## Numerical experiment: maximum atomic spin moment, gap between filled and empty levels, change in volume per atom and distance to the site's neighbours of bismuth-doped crystals

r2SCAN calculations in VASP 6.6.1 supplied the maximum atomic spin moment, gap between filled and empty levels, change in volume per atom and distance to the site's neighbours of the 7 bismuth-doped crystals in the following table.

```
crystal   crystal structure                      defect  max. spin moment of an atom (μB)  gap between filled and empty levels (eV)  change in volume (%)  mean distance to neighbours (Å)
Si3GeO8                Cmmm  Bi-doped, cell of 24 atoms                               0.2                                     0.000                22.475                           2.2833
Rb2PbCl6              Fm-3m  Bi-doped, cell of 36 atoms                               0.1                                     0.156                 0.452                           2.5979
MgTe              NiAs type  Bi-doped, cell of 48 atoms                               0.2                                     0.000                 0.357                           2.9903
Si3Ge3N8                 C2  Bi-doped, cell of 28 atoms                               0.2                                     0.189                 6.260                           2.1699
K2SnAs2                Ibam  Bi-doped, cell of 30 atoms                               0.1                                     0.363                 1.376                           2.8014
SnS2                  I-42d  Bi-doped, cell of 30 atoms                               0.1                                     0.530                 1.430                           2.6030
WSnO5                    C2  Bi-doped, cell of 28 atoms                               0.2                                     0.000                 2.671                           2.2107
```

A mean gap between filled and empty levels of 0.298 eV is found for the 3 crystals that contain tin, and of 0.086 eV for the rest. Sorting the table by gap between filled and empty levels shows the maximum atomic spin moment decreasing for the most part. The tendency fails for Bi-doped Si3Ge3N8 relative to Bi-doped Rb2PbCl6: the gap between filled and empty levels is larger for Bi-doped Si3Ge3N8 (0.189 eV, as against 0.156 eV), whereas the maximum atomic spin moment is larger (0.2 μB, as against 0.1 μB).